### Values of maximum zone-centre phonon frequency without LO shift and density for crystals of space group P-3m1

Each row holds one of 8 crystals of space group P-3m1. The columns give maximum zone-centre phonon frequency without LO shift and density. The values come from calculations with PBEsol in VASP 6.6.1.

```
crystal	max. phonon at Γ, no LO shift (cm⁻¹)	density (g/cm³)
Al3Ni2Rh	354.95	6.77
Ba2MgO3	475.65	5.80
HgPb2Te3	109.92	8.84
Li2MnO2	571.40	3.68
ZnPb2Te3	124.81	8.08
CdPb2Te3	118.86	8.07
Mg2CdN2	499.62	4.98
AgSn	152.36	8.78
```

- The table shows a tendency. As the density grows, the maximum zone-centre phonon frequency without LO shift mostly falls.
- The tendency fails for AgSn and CdPb2Te3. The density is 8.78 g/cm³ for AgSn and 8.07 g/cm³ for CdPb2Te3. The maximum zone-centre phonon frequency without LO shift is 152.36 cm⁻¹ for AgSn and 118.86 cm⁻¹ for CdPb2Te3, so that of AgSn is higher.
- In the series ZnPb2Te3 124.81 cm⁻¹, CdPb2Te3 118.86 cm⁻¹, HgPb2Te3 109.92 cm⁻¹, one element moves down a group. The maximum zone-centre phonon frequency without LO shift drops with every step.